### Maximum gap near the Fermi level, distance to the site's neighbours and change in volume per atom of aluminium-doped crystals

Here we consider 14 aluminium-doped crystals and report their maximum gap near the Fermi level, distance to the site's neighbours and change in volume per atom, which were calculated at the PBEsol level with the unnamed plane-wave code.

```json
[
  {"crystal": "Hf3SiO8", "crystal structure": "Immm", "defect": "Al-doped, cell of 48 atoms", "max. gap near the Fermi level (eV)": 2.85, "mean distance to neighbours (Å)": 1.95, "change in volume (%)": 1.0},
  {"crystal": "Ga2InN3", "crystal structure": "Cm", "defect": "Al-doped, cell of 24 atoms", "max. gap near the Fermi level (eV)": 0.97, "mean distance to neighbours (Å)": 1.93, "change in volume (%)": -3.2},
  {"crystal": "MgZnSn2O6", "crystal structure": "R3", "defect": "Al-doped, cell of 40 atoms", "max. gap near the Fermi level (eV)": 1.81, "mean distance to neighbours (Å)": 1.93, "change in volume (%)": -0.3},
  {"crystal": "Si3CO8", "crystal structure": "C2", "defect": "Al-doped, cell of 48 atoms", "max. gap near the Fermi level (eV)": 5.67, "mean distance to neighbours (Å)": 1.75, "change in volume (%)": 1.6},
  {"crystal": "Pb8Te3Se5", "crystal structure": "P2/m", "defect": "Al-doped, cell of 32 atoms", "max. gap near the Fermi level (eV)": 0.33, "mean distance to neighbours (Å)": 2.79, "change in volume (%)": -1.9},
  {"crystal": "MgCdSn2O6", "crystal structure": "R3", "defect": "Al-doped, cell of 40 atoms", "max. gap near the Fermi level (eV)": 1.81, "mean distance to neighbours (Å)": 1.96, "change in volume (%)": -2.1},
  {"crystal": "ZrHfGeSnO8", "crystal structure": "I-4", "defect": "Al-doped, cell of 48 atoms", "max. gap near the Fermi level (eV)": 3.48, "mean distance to neighbours (Å)": 1.84, "change in volume (%)": -1.2},
  {"crystal": "Si3Ge5Sn2", "crystal structure": "C2", "defect": "Al-doped, cell of 30 atoms", "max. gap near the Fermi level (eV)": 0.40, "mean distance to neighbours (Å)": 2.47, "change in volume (%)": 0.8},
  {"crystal": "BeSnAsP", "crystal structure": "Cc", "defect": "Al-doped, cell of 32 atoms", "max. gap near the Fermi level (eV)": 0.61, "mean distance to neighbours (Å)": 2.40, "change in volume (%)": 1.9},
  {"crystal": "In2S3", "crystal structure": "R-3c", "defect": "Al-doped, cell of 30 atoms", "max. gap near the Fermi level (eV)": 0.59, "mean distance to neighbours (Å)": 2.46, "change in volume (%)": -2.0},
  {"crystal": "SiO2", "crystal structure": "P6_322", "defect": "Al-doped, cell of 36 atoms", "max. gap near the Fermi level (eV)": 5.38, "mean distance to neighbours (Å)": 1.74, "change in volume (%)": 2.5},
  {"crystal": "CdCu2SnSe4", "crystal structure": "I-42m", "defect": "Al-doped, cell of 32 atoms", "max. gap near the Fermi level (eV)": 0.29, "mean distance to neighbours (Å)": 2.42, "change in volume (%)": -1.8},
  {"crystal": "In5AgSe4S4", "crystal structure": "P-42m", "defect": "Al-doped, cell of 28 atoms", "max. gap near the Fermi level (eV)": 0.23, "mean distance to neighbours (Å)": 2.36, "change in volume (%)": -1.6},
  {"crystal": "ZnGa2O4", "crystal structure": "spinel", "defect": "Al-doped, cell of 28 atoms", "max. gap near the Fermi level (eV)": 2.34, "mean distance to neighbours (Å)": 1.84, "change in volume (%)": 0.7}
]
```

A larger maximum gap near the Fermi level generally goes along with a smaller distance to the site's neighbours in this set. An example of an exception is provided by Al-doped Si3Ge5Sn2 and Al-doped In5AgSe4S4. The maximum gap near the Fermi level is larger for Al-doped Si3Ge5Sn2 (0.40 eV) than for Al-doped In5AgSe4S4 (0.23 eV), but the distance to the site's neighbours is larger for Al-doped Si3Ge5Sn2, at 2.47 Å against 2.36 Å. The largest distance to the site's neighbours in the table belongs to Al-doped Pb8Te3Se5 (2.79 Å), and the smallest to Al-doped SiO2 (1.74 Å). The mean distance to the site's neighbours is 1.86 Å among the 7 crystals that contain oxygen and 2.40 Å among the remaining ones.